## Calculated elastic constant C13, maximum zone-centre phonon frequency without LO shift and shear modulus of crystals of four elements

For 17 crystals of four elements, elastic constant C13, maximum zone-centre phonon frequency without LO shift and shear modulus were computed at the MACE-MPA-0 level using MACE 0.3.16 and are summarized in the table.

\begin{tabular}{lrrrr}
\hline
crystal & structure & C13 (GPa) & max. phonon at Γ, no LO shift (cm⁻¹) & shear modulus (GPa) \\
\hline
Sr2ZrHfO6 & P4/m & 92.97 & 745.9 & 92.6 \\
BaCaGe2O6 & P4/mmm & 107.24 & 720.5 & 104.4 \\
Sc2AlGaP4 & P3m1 & 51.25 & 388.8 & 20.9 \\
AlWMoC & P3m1 & 136.79 & 478.1 & 96.1 \\
Al5InPN5 & P3m1 & 101.38 & 790.4 & 61.0 \\
Cs2Cd3SeN2 & P6/mmm & 7.65 & 726.4 & 4.8 \\
ScAl2GaSe6 & R3 & 42.19 & 269.5 & 25.3 \\
AlGaAg2O4 & P-6m2 & 67.04 & 658.9 & 61.6 \\
ZnCdSi2O6 & R3 & 36.76 & 749.4 & 54.9 \\
Mg2Cd2SeS3 & P3m1 & 33.16 & 342.2 & 15.8 \\
AlGa3SbN3 & P3m1 & 10.40 & 641.1 & 31.3 \\
ZrTiMo4N6 & P3m1 & 216.21 & 574.4 & 156.9 \\
CsNb2BiO7 & P4/mmm & 46.03 & 874.4 & 35.0 \\
CsGeI2Br & P4/mmm & 9.95 & 63.0 & 11.5 \\
CoNiPtRu & P4mm & 164.44 & 210.4 & 108.4 \\
YNbBe2Si2 & P-3m1 & 68.89 & 620.7 & 110.3 \\
Li2TaAsO6 & P4/m & 59.28 & 827.9 & 107.3 \\
\hline
\end{tabular}

The highest shear modulus is found for ZrTiMo4N6, the lowest shear modulus for Cs2Cd3SeN2. A higher shear modulus is mostly accompanied by a higher elastic constant C13. For YNbBe2Si2 and AlWMoC the trend does not hold: YNbBe2Si2 has the higher shear modulus (110.3 GPa, 96.1 GPa for AlWMoC), and its elastic constant C13 of 68.89 GPa is lower than the 136.79 GPa of AlWMoC. Mean shear modulus: 15.3 GPa for the 3 crystals that contain selenium, 75.2 GPa for the rest. Shear modulus is almost the same for CoNiPtRu and Li2TaAsO6 (108.4 GPa, 107.3 GPa), whereas their elastic constant C13 values are 164.44 GPa and 59.28 GPa.